For this report I calculated the formation energy, mean nearest-neighbour distance and minimum direct gap of 6 crystals that contain oxygen with PBE+D3, using SIESTA, and the results are collected in the table.

| crystal | formation energy (eV/atom) | mean nearest-neighbour distance (Å) | minimum direct gap (eV) |
|---|---|---|---|
| Mg5ZnO6 (P4/mmm) | -2.718 | 2.11 | 3.624 |
| NaHO (Pbcm) | -1.466 | 1.44 | 3.487 |
| RbNaH2O2 (Pm) | -1.395 | 1.50 | 2.559 |
| BaO2 (I4/mmm) | -2.067 | 1.91 | 2.377 |
| LiNO3 (R3m) | -1.093 | 1.45 | 2.213 |
| ZnSnO3 (R-3) | -1.574 | 2.06 | 1.290 |

The mean nearest-neighbour distance ranges from 1.44 Å for NaHO to 2.11 Å for Mg5ZnO6. As far as I can see, the formation energy tends to be lower where the mean nearest-neighbour distance is larger, with some exceptions. An example that breaks the pattern is RbNaH2O2 compared with NaHO. Its mean nearest-neighbour distance (1.50 Å) is larger than that of NaHO (1.44 Å), and still its formation energy (-1.395 eV/atom) is higher than the -1.466 eV/atom of NaHO.